Calculated values of formation energy and band gap follow for 10 crystals that contain oxygen. Method: PBE. Program: VASP. Unlike the other columns, mean atomic mass is not a calculated value. It is set by the formula. With PBE, calculated band gaps usually come out smaller than measured ones.

| crystal | structure | formation energy (eV/atom) | band gap (eV) | mean atomic mass (u) |
|---|---|---|---|---|
| BiPSe2O2 | Cmmm | -0.435 | 0.00 | 71.65 |
| SrCd3O4 | Pm-3m | -1.425 | 0.00 | 61.11 |
| Ta2NbBiO10 | Pm | -2.232 | 0.00 | 58.84 |
| Sr2HfRuO6 | P4/mbm | -2.600 | 0.00 | 55.08 |
| CsYZr2O6 | P4/mmm | -3.030 | 2.58 | 50.03 |
| Ba2FeNiO6 | P4/mmm | -1.655 | 0.00 | 48.52 |
| KLiNbBiO6 | R3 | -1.798 | 0.80 | 44.39 |
| SrSc2ZrO6 | R32 | -3.233 | 3.11 | 36.48 |
| VCr2AlO6 | R3 | -2.267 | 0.20 | 27.79 |
| Li6ZnO4 | P4_2/nmc | -1.814 | 3.60 | 15.55 |

In most cases, a larger band gap goes with a lower mean atomic mass. Compare CsYZr2O6 and VCr2AlO6. Band gap: 2.58 eV and 0.20 eV. Mean atomic mass: 50.03 u and 27.79 u. So CsYZr2O6 has the larger band gap but the higher mean atomic mass.